# Calculated band gaps for crystals that contain cadmium

Band gaps of 6 crystals that contain cadmium, from r2SCAN+D3(BJ)-ATM calculations in the unnamed plane-wave code. Geometries come from a relaxation with PBE. Mean atomic mass comes from the formula alone.

| crystal | structure | band gap (eV) | mean atomic mass (u) |
|---|---|---|---|
| Mg2ZnCdTe4 | Pm | 1.94 | 92.10 |
| Mg2ZnCdTe4 | Cm | 1.87 | 92.10 |
| Mg2ZnCdTe4 | P1 | 1.86 | 92.10 |
| Mg2Zn3CdO6 | C2 | 1.58 | 37.76 |
| MgZn3Cd2O6 | C2 | 0.95 | 45.10 |
| ZnCdO2 | P-4m2 | 0.36 | 52.45 |

Mg2ZnCdTe4 (Pm) has the largest band gap (1.94 eV), and ZnCdO2 has the smallest band gap (0.36 eV). On the whole, the higher the mean atomic mass, the larger the band gap. ZnCdO2 and Mg2Zn3CdO6 go against this. ZnCdO2 has the higher mean atomic mass (52.45 u against 37.76 u) but a smaller band gap (0.36 eV against 1.58 eV). 3 crystals contain tellurium. Their mean band gap is 1.89 eV, that of the others 0.96 eV.